## Calculated lattice parameter b, volume per atom, formation energy and band gap of crystals of space group P2_1

Values of lattice parameter b, volume per atom, formation energy and band gap are given for 8 crystals of space group P2_1. All were obtained from r2SCAN+D3(BJ)-ATM calculations performed with the unnamed code.

```
crystal   b (Å)  volume per atom (Å³)  formation energy (eV/atom)  band gap (eV)
YTaO4    5.1799                11.773                     −3.5126            3.6
YNbO4    5.1873                11.889                     −3.3921            3.1
TiSiN2O  5.0012                13.905                     −1.9037            2.9
SiGeN2O  4.9680                12.691                     −1.2683            4.5
H6C8O    5.9275                 9.666                     −0.1363            3.0
H6C8S    6.0214                10.409                     −0.0620            2.9
H6SeC8   6.1637                10.914                     −0.0188            2.6
TeH6C8   6.4286                11.934                      0.0226            2.2
```

The band gap is largest for SiGeN2O, at 4.5 eV, and smallest for TeH6C8, at 2.2 eV. A larger lattice parameter b tends to accompany a smaller band gap, though not in every case. Contrary to this tendency, the band gap of YNbO4 (3.1 eV) is larger than that of TiSiN2O (2.9 eV), even though the lattice parameter b of YNbO4 (5.1873 Å) is larger than that of TiSiN2O (5.0012 Å). Although their lattice parameter b is almost equal, 5.0012 Å for TiSiN2O and 4.9680 Å for SiGeN2O, the two differ clearly in band gap: 2.9 eV against 4.5 eV.